For 12 crystals that contain zinc I computed band gap, effective electron mass, density and mean nearest-neighbour distance at the PBEsol level in VASP. The table gives the values.

```
crystal        structure  band gap (eV)  electron mass (mₑ)  density (g/cm³)  mean nearest-neighbour distance (Å)
Zn4S3O                Cm           0.69               0.155            4.506                               2.1522
Mg6ZnO7             C2/m           3.66               0.338            4.083                               2.1010
MgZn5O6             C222           1.01               0.176            5.225                               1.9712
ZnGaTlO4             R3m           0.40               0.122            7.800                               1.9992
Li4MgZnSiGeO8         Pm           3.75               0.444            3.433                               1.7977
MgZnO2              Pmmm           2.08               0.273            5.290                               2.1072
MgZn2S3           Pmn2_1           2.34               0.196            3.429                               2.3390
Zn2GeO3               Cm           1.30               0.456            5.582                               1.9412
SrZnO2              R-3m           2.31               0.509            4.134                               1.9397
MgZnCd4S6           P3m1           1.34               0.153            4.313                               2.4538
Zn3WN4            Pmn2_1           2.54               0.783            7.475                               1.9286
MgZnSnSe4           Ama2           1.13               0.152            4.705                               2.4970
```

In most cases a larger effective electron mass goes along with a smaller mean nearest-neighbour distance. This does not hold for MgZn2S3 and ZnGaTlO4. Although MgZn2S3 has the larger effective electron mass (0.196 mₑ against 0.122 mₑ), its mean nearest-neighbour distance of 2.3390 Å is larger than that of ZnGaTlO4, 1.9992 Å. I record a further deviation for Mg6ZnO7 relative to MgZn5O6: the effective electron mass of Mg6ZnO7 (0.338 mₑ) is larger than that of MgZn5O6 (0.176 mₑ), whereas the mean nearest-neighbour distance of Mg6ZnO7 (2.1010 Å) is larger than that of MgZn5O6 (1.9712 Å).